**Summary of density of states near the Fermi level and work function across films with (110) faces**

Entries: 12 films with (110) faces. Columns: density of states near the Fermi level and work function, as calculated with LDA in SIESTA. These calculations use structures previously relaxed with PBEsol.

\begin{tabular}{lrrrr}
\hline
crystal & crystal structure & film & DOS within 0.2 eV of the Fermi level (states/eV per atom) & work function (eV) \\
\hline
Ag3Au11Pd4(110) & – & 8 Å, Pd at the surface & 0.3 & 5.14 \\
CoNiSi2(110) & Pmm2 & 8.6 Å & 0.5 & 5.03 \\
AlFe3(110) & Fm-3m & 6.0 Å & 1.0 & 4.81 \\
Al2CuRh(110) & P4/mmm & 6.3 Å & 0.4 & 4.76 \\
AlFe(110) & CsCl type & 10.3 Å & 1.0 & 4.62 \\
Ni(110) & fcc & 7.3 Å & 1.9 & 4.37 \\
LiGaPd2(110) & Heusler & 10.5 Å & 0.4 & 4.29 \\
TaC(110) & rock salt & 6.3 Å & 0.4 & 4.23 \\
ScVGe4(110) & F222 & 8.7 Å & 0.7 & 4.12 \\
LiMgSn(110) & half-Heusler & 11.2 Å & 0.4 & 4.05 \\
Mo6C5(110) & C2/m & 13.2 Å & 0.4 & 4.04 \\
Al5Ni2(110) & C2/m & 10.6 Å & 0.4 & 4.01 \\
\hline
\end{tabular}

Across these entries the density of states near the Fermi level and the work function vary without a clear pattern between them. The work function spans 4.01 eV (Al5Ni2(110)) to 5.14 eV (Ag3Au11Pd4(110)).